Calculated ionisation energy, mean nearest-neighbour distance and minimum direct gap of films with (11-20) faces that contain tellurium

I calculated the ionisation energy, mean nearest-neighbour distance and minimum direct gap of 8 films with (11-20) faces that contain tellurium with PBE, using GPAW 26.7.0, and the values are collected below.

```
crystal	crystal structure	film	ionisation energy (eV)	mean nearest-neighbour distance (Å)	minimum direct gap (eV)
Be2Cd2TeS3(11-20)	P3m1	5.9 Å	5.626	2.27	1.950
Zn2TeS(11-20)	R3m	8.2 Å	5.515	2.39	1.810
CdHgTeS(11-20)	R3m	4.4 Å	5.503	2.57	1.707
LiGaTe2(11-20)	–	11 Å, Te at the surface	5.203	2.60	0.677
InAuTe2(11-20)	R3m	6.9 Å	4.767	2.74	0.526
CdGe2Te3(11-20)	–	13 Å, Cd at the surface	4.679	2.79	0.930
CdSnTe3(11-20)	R3m	6.5 Å	5.055	2.80	0.266
Pb3Te2Se(11-20)	P-3m1	9.1 Å	4.798	2.98	1.010
```

Pb3Te2Se(11-20) has the largest mean nearest-neighbour distance in the table (2.98 Å), and Be2Cd2TeS3(11-20) has the smallest mean nearest-neighbour distance (2.27 Å). As a tendency, the crystals whose mean nearest-neighbour distance is larger have a lower ionisation energy. CdSnTe3(11-20) and InAuTe2(11-20) go against this. CdSnTe3(11-20) has the larger mean nearest-neighbour distance of the two (2.80 Å against 2.74 Å), but its ionisation energy of 5.055 eV is higher than the 4.767 eV of InAuTe2(11-20).